Please find below the maximum gap near the Fermi level, distance to the site's neighbours and change in volume per atom of 15 iron-doped crystals, which I calculated with PBEsol in VASP 6.6.1.

```
crystal,crystal structure,defect,max. gap near the Fermi level (eV),mean distance to neighbours (Å),change in volume (%)
Si2GeN4,Pm,"Fe-doped, cell of 28 atoms",1.24,1.831,1.6
ZnSiO3,R32,"Fe-doped, cell of 40 atoms",1.14,1.947,1.4
SiO2,P6_322,"Fe-doped, cell of 36 atoms",2.38,1.774,1.3
AlN,wurtzite,"Fe-doped, −0.5% biaxial strain in the (0001) plane, cell of 36 atoms",1.25,1.946,0.3
MgO,wurtzite,"Fe-doped, cell of 36 atoms",1.69,1.997,0.2
ScAlN2,Cm,"Fe-doped, +1.5% biaxial strain in the (10-10) plane, cell of 36 atoms",1.06,1.995,0.2
MgZnO2,Pmn2_1,"Fe-doped, +1% biaxial strain in the (001) plane, cell of 32 atoms",0.91,1.991,0.1
GaAlN2,Pmn2_1,"Fe-doped, cell of 32 atoms",1.01,1.954,0.1
MgZnCd2S4,P3m1,"Fe-doped, cell of 32 atoms",0.86,2.350,-0.3
Mg3BN3,P6_3/mmc,"Fe-doped, cell of 42 atoms",1.20,2.060,-0.6
Mg3MnO4,Pm-3m,"Fe-doped, cell of 32 atoms",0.51,2.120,-0.7
ZrTi2Pb3O9,Pm,"Fe-doped, cell of 30 atoms",0.86,1.953,-0.9
Si,diamond,"Fe-doped, cell of 32 atoms",0.37,2.230,-1.2
Sr2TiO4,I4/mmm,"Fe-doped, cell of 35 atoms",0.70,1.889,-1.6
BaTiO3,R3m,"Fe-doped, cell of 35 atoms",0.94,1.932,-2.5
```

Of the crystals in the table, Fe-doped SiO2 has the largest maximum gap near the Fermi level, at 2.38 eV, and Fe-doped Si has the smallest maximum gap near the Fermi level, at 0.37 eV. Crystals with a larger change in volume per atom tend, on the whole, to have a larger maximum gap near the Fermi level as well. For Fe-doped Mg3MnO4 and Fe-doped BaTiO3 the tendency is reversed. The change in volume per atom is -0.7 % for Fe-doped Mg3MnO4 and -2.5 % for Fe-doped BaTiO3, while the maximum gap near the Fermi level is 0.51 eV and 0.94 eV, so that the maximum gap near the Fermi level of Fe-doped Mg3MnO4 is smaller despite its larger change in volume per atom. Likewise, Fe-doped ZnSiO3 has a larger change in volume per atom than Fe-doped MgO, at 1.4 % against 0.2 %, but a smaller maximum gap near the Fermi level, at 1.14 eV against 1.69 eV.